### Density of states near the Fermi level, substitution energy and change in volume per atom in point defects in crystals that contain rhenium, computed values

The table lists density of states near the Fermi level, substitution energy and change in volume per atom for 10 point defects in crystals that contain rhenium, all calculated at the PBEsol level with the unnamed code.

| crystal | crystal structure | defect | DOS within 0.4 eV of the Fermi level (states/eV per atom) | substitution energy (eV) | change in volume (%) |
|---|---|---|---|---|---|
| Re3MoO12 | P4/mmm | F-doped, cell of 32 atoms | 0.226 | -0.9 | 0.48 |
| ReWO6 | Pmma | N-doped, cell of 32 atoms | 0.140 | 4.1 | 0.56 |
| Re | hcp | Fe-doped, cell of 36 atoms | 0.831 | 0.1 | -0.78 |
| ReMoTe2S2 | Imm2 | As-doped, cell of 24 atoms | 0.449 | 1.5 | 0.15 |
| ThReB4 | Cmmm | Mn-doped, cell of 24 atoms | 0.335 | -0.1 | -1.47 |
| TiReSi | P-62m | Mo-doped, cell of 27 atoms | 0.348 | 0.4 | 0.46 |
| ReW6 | C2/m | Mo-doped, cell of 28 atoms | 0.596 | -0.3 | 0.19 |
| Re3MoTe4S4 | R3m | Sb-doped, cell of 48 atoms | 0.280 | 3.0 | 3.06 |
| Re3SnTe4S4 | R3m | P-doped, cell of 48 atoms | 0.417 | 0.8 | 0.02 |
| ReO3 | P6_322 | Nb-doped, +1.5% biaxial strain in the (0001) plane, cell of 24 atoms | 0.251 | -3.0 | 1.44 |

- The change in volume per atom ranges from -1.47 % for Mn-doped ThReB4 to 3.06 % for Sb-doped Re3MoTe4S4.
- The density of states near the Fermi level mostly runs against the change in volume per atom here, with some exceptions.
- Not every pair fits. Mo-doped ReW6 has 0.19 % for the change in volume per atom and Mn-doped ThReB4 has -1.47 %, but the density of states near the Fermi level of Mo-doped ReW6 (0.596 states/eV per atom) is higher than that of Mn-doped ThReB4 (0.335 states/eV per atom).
- The 3 crystals that contain molybdenum have a mean change in volume per atom of 1.23 %. The others average 0.06 %.

For these neutral defects, energies are taken with atoms exchanged with the pure elements.